Calculated substitution energy and maximum gap near the Fermi level of boron-doped crystals

For 11 boron-doped crystals, the substitution energy and maximum gap near the Fermi level listed here come from calculations with PBEsol, carried out in Quantum ESPRESSO.

```
crystal  crystal structure                                                              defect  substitution energy (eV)  max. gap near the Fermi level (eV)
BeO               P4_2/mnm                                           B-doped, cell of 32 atoms                     5.932                                6.75
CO2                 P3_121                                           B-doped, cell of 27 atoms                    -2.806                                6.28
SiO2                P3_121                                           B-doped, cell of 27 atoms                     4.192                                5.52
Si3N4               P6_3/m                                           B-doped, cell of 28 atoms                     2.658                                4.08
C                  diamond  B-doped, +0.5% biaxial strain in the (111) plane, cell of 32 atoms                     1.122                                3.86
HfGeO4                Cmmm  B-doped, −0.8% biaxial strain in the (010) plane, cell of 24 atoms                     1.830                                2.49
AgCSN                 C2/c                                           B-doped, cell of 32 atoms                     0.414                                2.19
MgZnO2                Amm2                                           B-doped, cell of 24 atoms                     1.457                                1.06
Sc2AlN3             Cmc2_1                                           B-doped, cell of 36 atoms                     1.958                                1.03
TiSiC2                P3m1                                           B-doped, cell of 36 atoms                     2.881                                0.45
Si3Ge5                 R3m                                           B-doped, cell of 32 atoms                     0.926                                0.33
```

In this set of crystals, the substitution energy does not appear to depend in any clear way on the maximum gap near the Fermi level. These are neutral defects, and their energies are measured against the pure elements with which atoms are exchanged.